The data cover 10 crystals that contain potassium. Their band gap and mean nearest-neighbour distance were computed in VASP at the r2SCAN+D3(BJ) level. The mean atomic mass is not a result of the calculations. It follows from the formula.

\begin{tabular}{lrrr}
\hline
crystal & mean atomic mass (u) & band gap (eV) & mean nearest-neighbour distance (Å) \\
\hline
K2ZnSiH8 (P3m1) & 15.0 & 2.7 & 1.7292 \\
KC3 (I4/mcm) & 18.8 & 0.0 & 2.0216 \\
K3ZnH5 (I4/mcm) & 20.9 & 4.2 & 2.1187 \\
KP3 (I4/mcm) & 33.0 & 0.0 & 2.4756 \\
RbKGeF6 (P3m1) & 34.6 & 7.1 & 2.0496 \\
K2SrH2Br2 (P4/mmm) & 46.8 & 3.4 & 2.8223 \\
RbKSeBr3Cl3 (R3m) & 61.1 & 2.2 & 2.6968 \\
Rb3KSe2Br6Cl6 (R3m) & 63.6 & 2.3 & 2.7037 \\
K2Hg3Si2S8 (C2) & 66.2 & 1.8 & 2.3242 \\
CsKGe2Br6 (Pm) & 79.7 & 3.4 & 2.6909 \\
\hline
\end{tabular}

In most cases, the crystal with the larger mean nearest-neighbour distance also has the higher mean atomic mass. Some pairs break this pattern. Against the trend, the mean atomic mass of K2SrH2Br2 is lower than that of K2Hg3Si2S8, at 46.8 u against 66.2 u. This holds although the mean nearest-neighbour distance of K2SrH2Br2 is larger, at 2.8223 Å against 2.3242 Å.

Likewise, Rb3KSe2Br6Cl6 runs against the tendency when compared with CsKGe2Br6. Its mean nearest-neighbour distance of 2.7037 Å is larger than the 2.6909 Å of CsKGe2Br6. Its mean atomic mass of 63.6 u is lower than the 79.7 u of CsKGe2Br6. K2SrH2Br2 has the largest mean nearest-neighbour distance, with 2.8223 Å. K2ZnSiH8 has the smallest, with 1.7292 Å.